### Calculated mean nearest-neighbour distance, net spin moment per atom and density for crystals of space group P-6m2 that contain iron

The table below lists mean nearest-neighbour distance, net spin moment per atom and density for 7 crystals of space group P-6m2 that contain iron, all calculated with PBEsol in GPAW 26.7.0.

```
crystal     mean nearest-neighbour distance (Å)  net moment per atom (μB)  density (g/cm³)
Fe2SnPb                                   2.645                     0.953            10.10
Fe3Ni3Sn2                                 2.525                     0.889             9.38
NbMnFe4                                   2.443                     1.369             8.51
Fe4Te3Se                                  2.511                     0.783             8.49
ZrFe6SiGe5                                2.457                     0.607             8.08
Mn3Fe3Si2                                 2.467                     0.995             7.44
ZrFe6Si5Ge                                2.410                     0.567             6.67
```

Of all entries, Fe2SnPb shows the highest density, 10.10 g/cm³, and ZrFe6Si5Ge the lowest, 6.67 g/cm³. Crystals with a higher density mostly have a larger mean nearest-neighbour distance as well, though not in every case. An exception shows up with NbMnFe4, whose density of 8.51 g/cm³ is higher than that of Mn3Fe3Si2 (7.44 g/cm³). Its mean nearest-neighbour distance, 2.443 Å, is nonetheless smaller than the 2.467 Å of Mn3Fe3Si2. Mean density: 7.40 g/cm³ for the 3 crystals that contain silicon, 9.12 g/cm³ for all the others.